The table below holds 12 carbon-doped crystals. Its columns give the change in volume per atom and substitution energy. The values come from calculations with SevenNet-l3i5 in SevenNet.

<table>
<tr><th>crystal</th><th>crystal structure</th><th>defect</th><th>change in volume (%)</th><th>substitution energy (eV)</th></tr>
<tr><td>Ga5BP6</td><td>P3m1</td><td>C-doped, cell of 36 atoms</td><td>-2.93</td><td>1.877</td></tr>
<tr><td>AlN</td><td>rock salt</td><td>C-doped, cell of 32 atoms</td><td>-0.11</td><td>3.880</td></tr>
<tr><td>TaN</td><td>NiAs type</td><td>C-doped, −1.5% biaxial strain in the (0001) plane, cell of 36 atoms</td><td>-0.08</td><td>1.870</td></tr>
<tr><td>Re2N</td><td>P6_3/mmc</td><td>C-doped, cell of 24 atoms</td><td>0.17</td><td>0.086</td></tr>
<tr><td>ZrHfN2</td><td>P4/mmm</td><td>C-doped, +1% biaxial strain in the (001) plane, cell of 32 atoms</td><td>0.21</td><td>1.415</td></tr>
<tr><td>GaN</td><td>zinc blende</td><td>C-doped, cell of 32 atoms</td><td>0.25</td><td>2.638</td></tr>
<tr><td>Nb4N5</td><td>I4/m</td><td>C-doped, cell of 36 atoms</td><td>0.25</td><td>1.570</td></tr>
<tr><td>Zr3InN2</td><td>P6_3/mmc</td><td>C-doped, cell of 36 atoms</td><td>0.44</td><td>1.435</td></tr>
<tr><td>Ti4NbN5</td><td>C2/m</td><td>C-doped, cell of 30 atoms</td><td>0.47</td><td>1.381</td></tr>
<tr><td>Sc3AlN4</td><td>Cmmm</td><td>C-doped, cell of 32 atoms</td><td>0.54</td><td>3.202</td></tr>
<tr><td>Zr2Hf3N5</td><td>R-3m</td><td>C-doped, cell of 30 atoms</td><td>0.56</td><td>1.263</td></tr>
<tr><td>Na3N</td><td>P6/mmm</td><td>C-doped, cell of 32 atoms</td><td>2.05</td><td>2.322</td></tr>
</table>

C-doped AlN has the highest substitution energy here, 3.880 eV. C-doped Re2N has the lowest, 0.086 eV. There is no clear tendency linking the change in volume per atom to the substitution energy here. Each defect is neutral. The reference for its energy is exchange of atoms with the pure elements.